Crystals of two elements: calculated minimum direct gaps

The table lists 20 crystals of two elements with their minimum direct gaps, calculated with GLLB-SC in GPAW. A relaxation with r2SCAN preceded these calculations and fixed the structures. The mean atomic mass is not a result of the calculations. It follows from the formula.

\begin{tabular}{lrrr}
\hline
crystal & structure & minimum direct gap (eV) & mean atomic mass (u) \\
\hline
Al2O3 & Pbcn & 9.09 & 20 \\
LiI & Cmcm & 7.00 & 67 \\
Ta2O5 & Cmmm & 5.02 & 63 \\
GeC & zinc blende & 4.06 & 42 \\
GeO2 & rutile & 3.66 & 35 \\
GaN & wurtzite & 3.16 & 42 \\
TeO3 & R-3c & 3.12 & 44 \\
WO3 & P6/mmm & 2.85 & 58 \\
ZnSe & P6\_3mc & 2.31 & 72 \\
ZnO & zinc blende & 2.18 & 41 \\
ZnTe & zinc blende & 1.96 & 96 \\
Na3Sb & P6\_3/mmc & 1.88 & 48 \\
Si9Ge & I-4 & 1.69 & 33 \\
Si5Ge & P-3m1 & 1.51 & 36 \\
SiGe & Cm & 1.37 & 50 \\
Si7Ge & Amm2 & 1.03 & 34 \\
FeB2 & Pnma & 1.01 & 26 \\
SiGe & P-6m2 & 0.89 & 50 \\
SiGe & Ama2 & 0.78 & 50 \\
Si7Sn & Amm2 & 0.63 & 39 \\
\hline
\end{tabular}

Of all entries, Al2O3 has the largest minimum direct gap (9.09 eV) and Si7Sn has the smallest (0.63 eV). No clear link between minimum direct gap and mean atomic mass can be seen in these values.